**Calculated electron affinity, mean nearest-neighbour distance and band gap for films with (110) faces that contain oxygen**

This table lists the electron affinity, mean nearest-neighbour distance and band gap of 10 films with (110) faces that contain oxygen. All values were calculated with PBEsol in VASP 6.6.1.

\begin{tabular}{lrrrrr}
\hline
crystal & crystal structure & film & electron affinity (eV) & mean nearest-neighbour distance (Å) & band gap (eV) \\
\hline
MgO(110) & rock salt & 4.5 Å & 3.17 & 2.058 & 1.3 \\
Mg4ZnO5(110) & I4/m & 18.9 Å & 2.26 & 2.056 & 2.5 \\
ZrO2(110) & I4\_1/amd & 5.7 Å & 2.80 & 1.963 & 3.9 \\
NbGaO4(110) & C2/m & 7.2 Å & 3.81 & 1.837 & 3.5 \\
SiO2(110) & C222\_1 & 13.0 Å & 4.83 & 1.590 & 1.6 \\
BiVO4(110) & I4\_1/amd & 5.2 Å & 4.53 & 1.798 & 3.2 \\
Ba2YNbO6(110) & – & 9 Å, O at the surface & 2.96 & 2.142 & 2.4 \\
NbBO4(110) & I4\_1/amd & 6.6 Å & 5.12 & 1.573 & 2.8 \\
MgZnO2(110) & P4/mmm & 8.5 Å & 3.32 & 2.109 & 1.2 \\
Cd2As2SO6(110) & – & 11 Å, S at the surface & 4.96 & 1.835 & 1.9 \\
\hline
\end{tabular}

The electron affinity and the mean nearest-neighbour distance mostly move in opposite directions here. Where the electron affinity is larger, the mean nearest-neighbour distance is usually smaller. MgZnO2(110) and ZrO2(110) break the pattern. MgZnO2(110) has the larger electron affinity, at 3.32 eV against 2.80 eV. Its mean nearest-neighbour distance, 2.109 Å, is larger than the 1.963 Å of ZrO2(110). The same happens with Ba2YNbO6(110) and Mg4ZnO5(110). Ba2YNbO6(110) has a larger electron affinity than Mg4ZnO5(110) (2.96 eV vs. 2.26 eV). But the mean nearest-neighbour distance of Ba2YNbO6(110) is larger: 2.142 Å vs. 2.056 Å. Among the crystals that contain magnesium, 3 in all, the mean electron affinity is 2.92 eV. Among the others it is 4.14 eV.